### Crystals of space group P-3m1 compared by elastic constant C11, mean nearest-neighbour distance and minimum optical phonon frequency

We calculate the elastic constant C11, mean nearest-neighbour distance and minimum optical phonon frequency of 10 crystals of space group P-3m1 with PET-OMAD-S, using UPET, and collect the results in the table below.

```
crystal       C11 (GPa)  mean nearest-neighbour distance (Å)  min. optical phonon at Γ (cm⁻¹)
Ti3CN2           489.72                                 2.10                              190
Ti2MoN3          448.53                                 2.10                              131
Hf2TaC2N         472.93                                 2.25                              109
LiAuSn2           45.80                                 2.73                              100
Y3Mg2Al           97.70                                 3.17                               91
Sc3Ge2Cl          81.38                                 2.68                               87
CaMg2Bi2          68.32                                 2.99                               58
Ti3Ta3Cu2Ru4     296.69                                 2.63                               46
Nb4AlRuC2        344.44                                 2.32                               33
CaHg2Sb2          69.49                                 2.92                               30
```

The mean nearest-neighbour distance and the elastic constant C11 run in opposite directions, with a larger mean nearest-neighbour distance generally going with a lower elastic constant C11. Compared with LiAuSn2, Y3Mg2Al has a larger mean nearest-neighbour distance (3.17 Å against 2.73 Å) but a higher elastic constant C11 (97.70 GPa against 45.80 GPa), contrary to the trend. The 3 crystals that contain nitrogen have a mean elastic constant C11 of 470.39 GPa, and the others one of 143.40 GPa.